# Crystals that contain germanium: volume per atom and formation energy

This table holds calculated values of the volume per atom and formation energy for 9 crystals that contain germanium. All calculations used PET-OMat-S and were run in UPET 0.3.1.

```
crystal            volume per atom (Å³)  formation energy (eV/atom)
LaMgGe (I4_1md)                    26.0                       -0.55
Na3AlGeSe (Ima2)                   25.7                       -0.47
Si7Ge (P3m1)                       20.8                        0.02
TaSiGe (P3_212)                    15.6                       -0.32
Si7GeSnC3 (Cm)                     15.5                        0.29
Pt2Ir2Si3Ge (Pm)                   15.3                       -0.64
ZnGeN2 (Ima2)                      13.8                        0.18
Ti2Co2SiGe (P-6)                   13.4                       -0.69
Ni4SiGe3 (Pmn2_1)                  13.3                       -0.33
```

In this table, the volume per atom and the formation energy show no clear relation.